## Table of minimum direct gaps for crystals that contain silicon

LDA calculations in Quantum ESPRESSO 7.5 supplied the minimum direct gaps of the 10 crystals that contain silicon in the following table. Structural relaxation preceded these calculations and was done with r2SCAN. The mean atomic mass is fixed by the composition and is not an outcome of the calculations.

```
crystal            mean atomic mass (u)  minimum direct gap (eV)
Mg4SiGeO8 (P3m1)                  23.28                    3.975
SiGeO4 (P-42_1m)                  27.45                    3.092
Si2GeC3 (P6_3mc)                  27.47                    3.059
Si3Ge3N8 (Pm)                     29.59                    3.396
SnSiO4 (Cmmm)                     35.13                    2.162
SnSiO4 (P2_1/c)                   35.13                    2.144
SiGeSn2O8 (I-4m2)                 38.84                    1.667
Si3Ge (C2/m)                      39.22                    0.769
HfSi2PbO8 (P3)                    47.49                    1.790
Si3Ge3SnC (Cm)                    54.11                    0.245
```

The minimum direct gap ranges from 0.245 eV for Si3Ge3SnC to 3.975 eV for Mg4SiGeO8. The mean atomic mass and the minimum direct gap broadly run against each other: crystals whose mean atomic mass is higher mostly have a smaller minimum direct gap. A departure from this is found for Si3Ge3N8 and SiGeO4. Although the mean atomic mass of Si3Ge3N8 is higher (29.59 u versus 27.45 u), its minimum direct gap is larger (3.396 eV versus 3.092 eV). Dividing the table by whether the crystals contain tin gives a mean minimum direct gap of 1.554 eV for the 4 that do and 2.680 eV for those that do not.